The table below lists the minimum optical phonon frequency and volume per atom of 7 crystals that contain tin, all calculated with PBE in the unnamed plane-wave code.

| crystal | structure | min. optical phonon at Γ (cm⁻¹) | volume per atom (Å³) |
|---|---|---|---|
| GeSnC6 | P-42m | 205.45 | 9.6 |
| ZnNiSn2 | P-3m1 | 110.34 | 19.7 |
| Si2GeSn3O12 | P2 | 57.75 | 14.9 |
| GeSn2Te2Se | P3m1 | 46.80 | 29.9 |
| CuAg5Sn2 | Immm | 36.70 | 20.1 |
| TiTa2SnO8 | I-42m | -177.00 | 11.9 |
| ZrGe3Sn2O9 | P-3m1 | -231.24 | 14.2 |

- The minimum optical phonon frequencies and volumes per atom listed here do not follow each other in any evident way.
- The volumes per atom range from 9.6 Å³ for GeSnC6 to 29.9 Å³ for GeSn2Te2Se.
- The 3 crystals that contain oxygen have a mean volume per atom of 13.7 Å³, compared with 19.8 Å³ for the others.

In the table of phonon frequencies, negative values denote imaginary frequencies. Where these appear, the structure is not stable in the form given.